### Computed band gap and density of crystals of space group R3m

For 11 crystals of space group R3m we calculated the band gap and density with LDA in Quantum ESPRESSO, and the table collects the results.

| crystal | band gap (eV) | density (g/cm³) |
|---|---|---|
| NiS | 0.0 | 5.87 |
| CdSiN2 | 0.0 | 5.96 |
| MgCdTe2 | 1.2 | 4.97 |
| Cd2TeS | 0.0 | 5.63 |
| RuAsO3 | 0.0 | 5.98 |
| MnCd4S5 | 0.0 | 4.77 |
| MgZn3CdS5 | 1.6 | 4.05 |
| TaCuIr3W | 0.0 | 19.23 |
| CrAgTeSe | 0.0 | 7.03 |
| RbKIBr | 3.7 | 3.62 |
| AlBN2 | 3.0 | 3.40 |

If you scan the density column, the top value belongs to TaCuIr3W with 19.23 g/cm³ and the bottom value to AlBN2 with 3.40 g/cm³. If you sort by band gap, the density tends to drop as you go along. It is a tendency, not a strict rule. Not every pair fits. For MgCdTe2 the band gap is 1.2 eV and for MnCd4S5 it is 0.0 eV, so MgCdTe2 is ahead there. Its density, however, is higher: 4.97 g/cm³ for MgCdTe2, 4.77 g/cm³ for MnCd4S5.